# Calculated Debye temperature, Poisson's ratio, estimated Vickers hardness and volume per atom for crystals of 5 elements

The table lists Debye temperature, Poisson's ratio, estimated Vickers hardness and volume per atom for 12 crystals of 5 elements. I calculated every value with PET-OMat-S+D3(BJ), running UPET.

```
crystal         structure  elastic Debye temperature (K)  Poisson's ratio  estimated Vickers hardness (GPa)  volume per atom (Å³)
AlGa3InAsP4            Cm                          378.1             0.26                               6.5                 21.65
Ga2B2Sb2AsP            Pm                          343.9             0.28                               6.4                 19.71
Al3Ga3Sb3As2P        P31c                          298.2             0.28                               4.8                 25.20
Al2Ga2In2Sb5As         Pm                          236.5             0.28                               3.8                 29.82
Al2GaInSb2As2          Pm                          261.6             0.28                               4.1                 27.31
Ga4In4Sb4As3P        P3m1                          238.5             0.29                               3.9                 28.30
Ga4In4Sb4AsP3        P3m1                          249.2             0.29                               4.1                 27.51
Al2In2SbAsP2           Pm                          295.7             0.29                               4.6                 25.52
Al3In3SbAs3P2        P31m                          293.4             0.29                               4.6                 25.46
AlGaIn2Sb3As         Amm2                          227.1             0.29                               3.6                 30.16
Ga2In2Sb2AsP           Pm                          237.7             0.29                               3.8                 27.90
Al3In3Sb2As3P        P31m                          268.5             0.29                               4.2                 27.03
```

Where the Debye temperature is higher, the estimated Vickers hardness tends to be higher too.